The table lists the ionisation energy, electron affinity, energy above the bulk and band gap of 10 sheets that contain selenium, calculated with rev-vdW-DF2 in VASP.

| crystal | form | ionisation energy (eV) | electron affinity (eV) | energy above the bulk (J/m²) | band gap (eV) |
|---|---|---|---|---|---|
| PtSeS | 4 layers | 5.651 | 5.5 | 0.459 | 0.18 |
| ZrSe2 | 4 layers | 5.712 | 5.5 | 0.355 | 0.26 |
| ZrSe3 | single layer | 5.443 | 5.1 | 0.327 | 0.33 |
| ZrHf2Se6 | single layer | 5.696 | 5.2 | 0.331 | 0.47 |
| ZrSeS | 4 layers | 5.988 | 5.5 | 0.346 | 0.51 |
| SnSe2 | single layer | 6.159 | 5.5 | 0.304 | 0.69 |
| MgIn2Se4 | single layer | 5.492 | 4.8 | 0.248 | 0.70 |
| Sb6Te7Se2 | single layer | 5.314 | 4.6 | 0.352 | 0.71 |
| AlSe | 5 layers | 5.095 | 3.8 | 0.280 | 1.30 |
| Pt2SnSe4S2 | single layer | 6.162 | 4.5 | 0.273 | 1.65 |

The energy above the bulk ranges from 0.248 J/m² for MgIn2Se4 to 0.459 J/m² for PtSeS. As the band gap increases, the energy above the bulk mostly decreases. The tendency fails for Sb6Te7Se2 and ZrSe3. Although Sb6Te7Se2 has the larger band gap, 0.71 eV against 0.33 eV, its energy above the bulk of 0.352 J/m² is higher than the 0.327 J/m² of ZrSe3. MgIn2Se4 and Sb6Te7Se2 match closely in band gap (0.70 eV, 0.71 eV) yet not in energy above the bulk (0.248 J/m², 0.352 J/m²).